**Crystals that contain zinc and their minimum direct gaps**

The minimum direct gaps of 10 crystals that contain zinc were computed with HSE06@PBE in GPAW. The table collects the results. Before these calculations, the structures were relaxed with r2SCAN. Mean atomic masses are taken from the formulas, not from the calculations.

| crystal | structure | minimum direct gap (eV) | mean atomic mass (u) |
|---|---|---|---|
| MgZnSi2O6 | Cm | 3.8 | 24.18 |
| KZnCO3F | P-6m2 | 3.2 | 26.21 |
| ZnSiO3 | R-3c | 5.0 | 28.29 |
| Zn2SiO4 | I-42d | 4.8 | 31.83 |
| MgZn3O4 | P3m1 | 3.0 | 35.56 |
| Zn3CdO4 | Cm | 1.9 | 46.57 |
| ZnCdSn4O10 | Amm2 | 2.6 | 50.79 |
| Cs4ZnHgCl8 | Pm | 4.5 | 77.23 |
| Zn2CdSe3 | P6_3mc | 1.7 | 80.01 |
| Zn2CdHgTe2Se2 | Cmm2 | 0.9 | 107.11 |

The minimum direct gap ranges from 0.9 eV for Zn2CdHgTe2Se2 to 5.0 eV for ZnSiO3. The minimum direct gap tends to fall as the mean atomic mass rises. Cs4ZnHgCl8 and MgZn3O4 go against this tendency. The mean atomic mass of Cs4ZnHgCl8 is higher (77.23 u against 35.56 u), yet its minimum direct gap is larger (4.5 eV against 3.0 eV). Crystals that contain cadmium (4 of them) have a mean minimum direct gap of 1.8 eV, compared with 4.0 eV for the others.